Using Quantum ESPRESSO with PBEsol, I obtained change in volume per atom and maximum atomic spin moment for 9 point defects in crystals that contain cobalt. These are listed in the table.

```
crystal  crystal structure    defect  change in volume (%)  max. spin moment of an atom (μB)
NbCo2Ni             P4/mmm  12.5% Zr                   0.8                               0.5
Co2B                I4/mcm  6.25% Pd                   2.6                               1.3
Co4Cu3                P3m1  16.7% Ni                  −0.8                               1.7
Co5Pd               P4/mmm    10% Cu                   0.7                               1.8
CoCu5                P-3m1    20% Pd                   6.7                               1.8
Co2Pd                 Immm    10% Ni                   0.0                               1.9
Co                     fcc  12.5% Mn                   0.4                               2.1
FeCo5                P-6m2    20% Al                   4.1                               2.3
Fe7Co                Im-3m  7.14% Zn                   1.3                               2.5
```

I find the largest change in volume per atom for CoCu5 with 20% Pd (6.7 %) and the smallest for Co4Cu3 with 16.7% Ni (−0.8 %). Comparing the change in volume per atom with the maximum atomic spin moment, I find no consistent pattern.